## Mean nearest-neighbour distance and lattice parameter c of crystals of space group I-42d that contain sulfur

We calculated mean nearest-neighbour distance and lattice parameter c for 6 crystals of space group I-42d that contain sulfur with vdW-DF3-opt2, using Quantum ESPRESSO, and put the results in the table below.

| crystal | mean nearest-neighbour distance (Å) | c (Å) |
|---|---|---|
| GaCuS2 | 2.29 | 10.55 |
| GaAuS2 | 2.36 | 10.66 |
| AgGaS2 | 2.36 | 10.49 |
| NaGaS2 | 2.41 | 8.95 |
| KGaS2 | 2.50 | 8.19 |
| Cd2SeS | 2.58 | 12.02 |

The largest mean nearest-neighbour distance in the table belongs to Cd2SeS, at 2.58 Å, and the smallest to GaCuS2, at 2.29 Å. As far as this table goes, mean nearest-neighbour distance and lattice parameter c look unrelated.